## Mean nearest-neighbour distance, minimum optical phonon frequency and maximum zone-centre phonon frequency without LO shift of crystals that contain boron

We calculate the mean nearest-neighbour distance, minimum optical phonon frequency and maximum zone-centre phonon frequency without LO shift of 14 crystals that contain boron with PET-OMAD-S, running UPET, and collect the results in this table. We derive the mean atomic mass from the chemical formula, not from the calculations.

| crystal | structure | mean nearest-neighbour distance (Å) | min. optical phonon at Γ (cm⁻¹) | mean atomic mass (u) | max. phonon at Γ, no LO shift (cm⁻¹) |
|---|---|---|---|---|---|
| B6Sb | R-3m | 1.8081 | 159.9 | 26.7 | 963 |
| KCu2BN2 | I4/mmm | 1.8494 | −107.4 | 34.2 | 1611 |
| Ga3B3Sb4As2 | Cm | 2.2761 | 51.7 | 73.2 | 577 |
| LaNi2B2C | I4/mmm | 1.8865 | 105.0 | 48.3 | 1231 |
| Y2AlBN4 | Pmm2 | 1.8403 | −465.7 | 34.0 | 932 |
| GaAg2Si2B | P-6m2 | 2.4073 | −148.6 | 58.7 | 518 |
| InB2PN2 | Imm2 | 1.6488 | 40.8 | 32.6 | 1216 |
| MoB | Cmcm | 2.0765 | 214.9 | 53.4 | 668 |
| InB3P4 | R3m | 2.0363 | 21.4 | 33.9 | 775 |
| AgPbB | P6_3/mmc | 2.5632 | −245.0 | 108.6 | 493 |
| In3B3AsN5 | P3m1 | 1.8339 | −62.0 | 43.5 | 1143 |
| Al3B3AsN5 | Amm2 | 1.6384 | −259.6 | 21.5 | 1345 |
| B2SbAs | P3m1 | 2.1213 | 86.7 | 54.6 | 652 |
| AlB2SbP2 | I-4m2 | 2.1235 | 135.8 | 38.7 | 643 |

The mean nearest-neighbour distance and the mean atomic mass tend to rise together: a larger mean nearest-neighbour distance usually comes with a higher mean atomic mass. InB3P4 and In3B3AsN5 run against this tendency: InB3P4 has the larger mean nearest-neighbour distance (2.0363 Å against 1.8339 Å), yet its mean atomic mass is lower (33.9 u against 43.5 u). AgPbB has the largest mean nearest-neighbour distance in the table, at 2.5632 Å, and Al3B3AsN5 has the smallest, at 1.6384 Å. Read each negative frequency in the table as an imaginary one. It indicates that the structure is not stable in this form.